We calculated the density, volume per atom and formation energy of 13 crystals of space group Pmm2 that contain nitrogen with PBE, running Quantum ESPRESSO, and the values are set out in the table below. The column with the mean atomic mass did not come from the calculations but from the formulas.

```
crystal     mean atomic mass (u)  density (g/cm³)  volume per atom (Å³)  formation energy (eV/atom)
TaWSiN                     101.7           12.626                 13.38                      −0.183
Ta3AlCN3                    78.0           12.377                 10.46                      −0.774
Ti3Mo5N8                    46.0            7.691                  9.92                      −0.893
TaWN2                       98.2           15.358                 10.62                      −0.632
Ta2NbAlCN3                  67.0           10.626                 10.47                      −0.809
AlGaSbN                     58.1            5.095                 18.94                      −0.134
YSc2InN4                    43.7            5.712                 12.71                      −1.266
TaVN2                       65.0           10.954                  9.85                      −1.128
TaNb2AlCN3                  56.0            8.872                 10.48                      −0.795
AlGaPN                      35.4            3.787                 15.53                      −0.477
TaCrCN                      64.7           10.957                  9.81                      −0.440
AlGaAsN                     46.4            4.649                 16.57                      −0.335
TaNb3CN3                    64.2            9.769                 10.92                      −0.901
```

Among the crystals of the table, TaWN2 had the highest density, at 15.358 g/cm³, and AlGaPN the lowest, at 3.787 g/cm³. Where the mean atomic mass was higher, the density was mostly higher too. One exception was Ta2NbAlCN3: its mean atomic mass was higher than that of TaCrCN (67.0 u against 64.7 u), yet its density, 10.626 g/cm³, was lower than the 10.957 g/cm³ of TaCrCN. Density is the mean atomic mass divided by the volume per atom. For Ta2NbAlCN3 the atoms were the heavier, but the volume per atom was 10.47 Å³ against 9.81 Å³ for TaCrCN, and this larger volume made Ta2NbAlCN3 the less dense of the two. The 8 crystals that contain tantalum had a mean density of 11.442 g/cm³, the others one of 5.387 g/cm³. The density increased step by step along the series AlGaPN 3.787 g/cm³, AlGaAsN 4.649 g/cm³, AlGaSbN 5.095 g/cm³, in which one element moved down its group and nothing else changed. Such calculations left open whether all these crystals could be made. Some of them had never existed except on paper.